**Point defects in crystals that contain niobium compared by maximum shift of a host atom and density of states near the Fermi level**

Each row gives the calculated maximum shift of a host atom and density of states near the Fermi level of one of 9 point defects in crystals that contain niobium (PBEsol, VASP 6.6.1).

| crystal | crystal structure | defect | max. shift of a host atom (Å) | DOS within 0.4 eV of the Fermi level (states/eV per atom) |
|---|---|---|---|---|
| HfTiNbC3 | P3m1 | Nb-on-Hf antisite, cell of 24 atoms | 0.0 | 0.277 |
| TaNbN2 | Pmma | Nb vacancy, cell of 31 atoms | 0.1 | 0.240 |
| TiNbSi4 | Amm2 | Nb-on-Ti antisite, cell of 30 atoms | 0.0 | 0.413 |
| Ti2NbCo8W | Pmm2 | Ti vacancy (next to 12 Co, 2 Nb and 2 Ti), cell of 23 atoms | 0.3 | 1.466 |
| Ta2NbC3 | P-3m1 | Nb vacancy, cell of 23 atoms | 0.1 | 0.281 |
| NbSiC2 | P6_3mc | Nb interstitial, cell of 33 atoms | 1.6 | 0.313 |
| ZrNbCN | P4/mmm | N vacancy, cell of 31 atoms | 0.1 | 0.373 |
| KBa2Nb3O9 | P-3m1 | O vacancy (site 1 of 2), cell of 29 atoms | 0.1 | 0.305 |
| Zr3HfNbN5 | Cm | N vacancy (next to 1 Hf and 5 Zr), cell of 29 atoms | 0.1 | 0.358 |

In this table, density of states near the Fermi level and maximum shift of a host atom show no clear relation. The Ti vacancy in Ti2NbCo8W has the highest density of states near the Fermi level in the table, 1.466 states/eV per atom, and the Nb vacancy in TaNbN2 the lowest, 0.240 states/eV per atom.